We consider 11 crystals of space group P4/mmm. Their density and mean nearest-neighbour distance were calculated with GPAW at the PBEsol level and are listed below. The mean atomic mass is not a result of the calculations. It follows directly from the chemical formula.

```
crystal     density (g/cm³)  mean nearest-neighbour distance (Å)  mean atomic mass (u)
Ca2SO                  2.87                               2.6457                 32.05
AlGaF6                 3.38                               1.8320                 26.34
CsSnIBrCl              4.11                               3.1045                 98.77
K2SnPbF6               4.13                               2.5172                 51.81
YMgNO                  4.76                               2.2482                 35.80
Li4Cd2PdSn             6.10                               2.7344                 59.71
MgZnSn2O4              6.14                               2.3324                 48.89
TiNbCN                 6.80                               2.1673                 41.70
AlGaNi6                8.47                               2.4929                 56.11
VRh6Sb                11.57                               2.6539                 98.77
Mn2Pd5Pt              12.12                               2.7231                104.63
```

The mean nearest-neighbour distance ranges from 1.8320 Å for AlGaF6 to 3.1045 Å for CsSnIBrCl. A tendency can be seen in the table: a larger mean nearest-neighbour distance mostly comes with a higher mean atomic mass.

Ca2SO and MgZnSn2O4 form an exception: with mean nearest-neighbour distance values of 2.6457 Å and 2.3324 Å, the mean atomic mass of Ca2SO (32.05 u) is lower than that of MgZnSn2O4 (48.89 u). Ca2SO (mean nearest-neighbour distance 2.6457 Å, mean atomic mass 32.05 u) and VRh6Sb (mean nearest-neighbour distance 2.6539 Å, mean atomic mass 98.77 u) agree closely in the first property and differ clearly in the second.